We calculate the density, bulk modulus and elastic constant C11 of 9 crystals of two elements with SevenNet-0 in SevenNet and collect the values in the table below.

```
crystal              density (g/cm³)  bulk modulus (GPa)  C11 (GPa)
TaN (I4_1md)                    14.7              335.81     583.34
ThRh2 (cubic Laves)             12.9              158.60     161.44
Nb4N (Pm-3m)                     7.8              184.13     241.53
NiB (CsCl type)                  7.3              276.88     296.92
FeB2 (P6/mmm)                    6.0              245.40     347.11
NiS (rock salt)                  5.7              146.68     204.47
TiO2 (Pa-3)                      4.6              233.06     388.44
TiAl3 (Cu3Au type)               3.4               95.97     121.18
MgS (wurtzite)                   2.0               52.36      83.87
```

In most pairs of crystals, the one with the higher density also has the higher bulk modulus. ThRh2 and FeB2 go against this tendency: ThRh2 has the higher density (12.9 g/cm³ against 6.0 g/cm³), yet its bulk modulus is lower (158.60 GPa against 245.40 GPa). The density peaks at 14.7 g/cm³ for TaN and bottoms out at 2.0 g/cm³ for MgS.